Calculated minimum direct gaps for crystals that contain hafnium

Calculated with PBE0 in the unnamed plane-wave code: minimum direct gaps of 8 crystals that contain hafnium. Geometries were taken from PBE relaxations done before these calculations. The formula alone gives the mean atomic mass. It is not an output of the calculations.

| crystal | structure | minimum direct gap (eV) | mean atomic mass (u) |
|---|---|---|---|
| ZrHf2Pb3O9 | P-3m1 | 4.43 | 80.9 |
| HfZnFe2O6 | R3 | 4.41 | 45.2 |
| Ba2HfTiO6 | P4mm | 4.81 | 59.7 |
| Hf5GeN8 | Pm | 3.13 | 76.9 |
| HfTiGaCuO6 | R3 | 3.08 | 45.6 |
| HfTi2Pb3O9 | P4/mmm | 3.76 | 69.3 |
| HfTiZn2O6 | C2/m | 4.93 | 45.3 |
| Ba2HfTiO6 | Pmm2 | 4.99 | 59.7 |

Across these crystals, mean atomic mass does not follow minimum direct gap in any clear way. ZrHf2Pb3O9 and HfZnFe2O6 have nearly the same minimum direct gap, 4.43 eV and 4.41 eV. Their mean atomic mass differs clearly: 80.9 u against 45.2 u. Ba2HfTiO6 (Pmm2) has the largest minimum direct gap in the table, 4.99 eV. HfTiGaCuO6 has the smallest, 3.08 eV.